**Ionisation energy, electron affinity and band gap for a set of films that contain zinc**

This table gathers calculated values of ionisation energy, electron affinity and band gap for 12 films that contain zinc. The calculations used PBE0@PBE and were run in GPAW. The geometries used here come from earlier relaxations with PBE.

| crystal | crystal structure | film | ionisation energy (eV) | electron affinity (eV) | band gap (eV) |
|---|---|---|---|---|---|
| ZnO(10-10) | – | 11 Å, Zn at the surface | 7.77 | 4.55 | 3.21 |
| Zn3Se2O(10-10) | – | 10 Å, O at the surface | 6.60 | 3.96 | 2.64 |
| ZnSiN2(11-20) | R3m | 9.2 Å | 6.80 | 3.62 | 3.18 |
| ZnCd2Te2S(010) | Cm | 6.6 Å | 6.43 | 3.30 | 3.13 |
| ZnCdTe2(11-20) | R3m | 9.0 Å | 6.13 | 3.20 | 2.93 |
| ZnCd2SeS2(11-20) | P3m1 | 4.1 Å | 7.05 | 3.19 | 3.86 |
| ZnS(10-10) | wurtzite | 13.3 Å | 7.23 | 3.19 | 4.05 |
| CdZnS2(11-20) | R3m | 4.0 Å | 7.24 | 3.09 | 4.15 |
| MgZnTe2(11-20) | P3m1 | 6.7 Å | 6.49 | 2.75 | 3.74 |
| Zn2TeSe(11-20) | R3m | 4.2 Å | 6.63 | 2.68 | 3.94 |
| Zn3TeSeS(11-20) | P3m1 | 4.1 Å | 6.85 | 2.64 | 4.20 |
| LiZnP(110) | half-Heusler | 14.2 Å | 5.01 | 2.47 | 2.55 |

The band gap ranges from 2.55 eV for LiZnP(110) to 4.20 eV for Zn3TeSeS(11-20). Crystals with a larger band gap tend to have a higher ionisation energy as well. Compare Zn3TeSeS(11-20) and ZnO(10-10): the band gap is larger for Zn3TeSeS(11-20) (4.20 eV against 3.21 eV), while the ionisation energy of Zn3TeSeS(11-20) is lower (6.85 eV against 7.77 eV).